**Mean nearest-neighbour distance and density in crystals of three elements**

Here we look at 6 crystals of three elements. The table shows their mean nearest-neighbour distance and density. We calculated these values with MACE-MPA-0, using MACE 0.3.16.

| crystal | mean nearest-neighbour distance (Å) | density (g/cm³) |
|---|---|---|
| Li7BiO6 (R3) | 1.9632 | 4.1 |
| AlGaO3 (P6_3/mmc) | 1.9406 | 4.8 |
| CuSbSe2 (Pnma) | 2.4796 | 5.8 |
| Sr2In2O5 (Ima2) | 2.1873 | 5.5 |
| K2PdC2 (P-3m1) | 2.1194 | 2.8 |
| Ni2RuSi (Heusler) | 2.4893 | 8.6 |

Which crystal has the largest mean nearest-neighbour distance? The answer is Ni2RuSi, with 2.4893 Å. The smallest mean nearest-neighbour distance is found for AlGaO3, with 1.9406 Å. The density and the mean nearest-neighbour distance tend to move together. Where the density is higher, the mean nearest-neighbour distance is usually larger too. A few crystals may not follow this. Not every crystal follows this trend. Compare AlGaO3 with K2PdC2. AlGaO3 has the higher density of the two, 4.8 g/cm³ against 2.8 g/cm³. Yet its mean nearest-neighbour distance is smaller, 1.9406 Å against 2.1194 Å.